## Results for crystals that contain gallium: minimum direct gaps

Calculations with vdW-DF-C09 in SIESTA yield the minimum direct gaps of the 8 crystals that contain gallium in the table. Before these calculations, the structures were relaxed with PBE+D3(BJ). Only the mean atomic mass is taken directly from the formula.

| crystal | structure | mean atomic mass (u) | minimum direct gap (eV) |
|---|---|---|---|
| Ga3Se2S | Cm | 67 | 1.0 |
| Ga8TeSe7 | P3m1 | 77 | 0.5 |
| MgAlGaS4 | R3m | 36 | 0.4 |
| GaInSe2 | P3m1 | 86 | 0.3 |
| GaAuCl4 | C2/m | 68 | 1.4 |
| ScGaTeSe2 | R3m | 80 | 1.3 |
| Ga2SeS | P-3m1 | 63 | 1.2 |
| VGaHg4O8 | F222 | 75 | 0.9 |

In this table, the minimum direct gap and the mean atomic mass show no clear connection.